The following table reports calculated formation energy, effective hole mass, band gap and volume per atom for 8 crystals that contain chlorine, obtained with PBE in VASP.

| crystal | formation energy (eV/atom) | hole mass (mₑ) | band gap (eV) | volume per atom (Å³) |
|---|---|---|---|---|
| GePbCl4 (Pmn2_1) | -0.98 | 2.224 | 2.816 | 32.09 |
| LaCuPCl (R3m) | -0.96 | 1.621 | 1.901 | 32.25 |
| CrCuAsCl (R3m) | -0.07 | 1.016 | 0.608 | 19.11 |
| Cu6Br5Cl (P31m) | -0.33 | 0.556 | 0.484 | 22.86 |
| CsPbI2Cl (Pmmm) | -1.25 | 0.539 | 2.399 | 45.73 |
| Ag6TeSCl2 (C2) | -0.20 | 0.356 | 0.498 | 24.64 |
| Cs2SrPbCl6 (P4/mmm) | -1.94 | 0.332 | 2.803 | 37.62 |
| Cs2Ge2Br3Cl3 (P-4m2) | -1.26 | 0.097 | 0.906 | 33.18 |

Of all entries, the volume per atom is largest for CsPbI2Cl, at 45.73 Å³, and smallest for CrCuAsCl, at 19.11 Å³. A larger volume per atom is, for most of the crystals, accompanied by a lower formation energy. Comparing LaCuPCl and GePbCl4 shows a deviation from this behaviour, since LaCuPCl combines a larger volume per atom (32.25 Å³ against 32.09 Å³) with a formation energy that is higher (-0.96 eV/atom against -0.98 eV/atom). Averaged over the 3 crystals that contain caesium, the volume per atom is 38.84 Å³, against 26.19 Å³ for the others.